Effective hole mass and band gap in crystals that contain gallium, calculated values

Below are 11 crystals that contain gallium. For each, the table gives effective hole mass and band gap as calculated with vdW-DF-cx in SIESTA.

```
crystal           hole mass (mₑ)  band gap (eV)
GaInSe2 (P6_3mc)            0.12           0.34
Ga3Ru (P4_2/mnm)            0.28           0.36
Ga3Fe (P4_2/mnm)            1.27           0.42
GaAlSb2 (P-4m2)             0.08           0.47
Ga4TeSe3 (P3m1)             0.16           0.48
Ga3Os (P4_2/mnm)            0.37           0.66
GaSBr (Pmmn)                0.69           1.33
Ga3P2N (Cmc2_1)             0.30           1.47
GaAlN2 (P3m1)               0.63           2.79
Sc2GaInO6 (R3)              2.86           3.02
SrLaGaO4 (I4mm)             2.31           3.35
```

Band gap ranges from 0.34 eV for GaInSe2 to 3.35 eV for SrLaGaO4. Effective hole mass and band gap tend to rise together. Where the effective hole mass is larger, the band gap is mostly larger. Ga3Fe goes against this: its effective hole mass is larger than that of Ga3P2N (1.27 mₑ against 0.30 mₑ), yet its band gap is smaller (0.42 eV against 1.47 eV).